Table of surface energy and work function for films that contain platinum

The table lists surface energy and work function for 9 films that contain platinum, all calculated with r2SCAN in VASP 6.6.1.

```
crystal           crystal structure    film  surface energy (J/m²)  work function (eV)
HfPtSi2(010)                 Pmn2_1  11.4 Å                    1.8                3.94
BaPt4Si4(001)                  I4/m   9.2 Å                    1.1                4.03
ZrPtSn(110)            half-Heusler   9.1 Å                    1.9                4.09
Al5Ni2PtRu2(110)             P4/mmm   6.4 Å                    1.8                4.77
Cu3Pt(311)               Cu3Au type   4.4 Å                    1.9                4.96
NiPt3Si4(010)                P2_1/m   8.8 Å                    1.6                4.98
PdPtSi(100)                   I-4m2  10.1 Å                    1.4                5.09
AuPt(11-20)                 WC type   5.6 Å                    1.5                5.27
PdPt2(110)                   I4/mmm   3.9 Å                    2.0                5.58
```

At the top of the range in surface energy stood PdPt2(110) with 2.0 J/m², and at the bottom BaPt4Si4(001) with 1.1 J/m². The data gave no sign of a clear link between work function and surface energy. Averaged over the 4 crystals that contain silicon, the surface energy was 1.5 J/m². For the rest it was 1.8 J/m².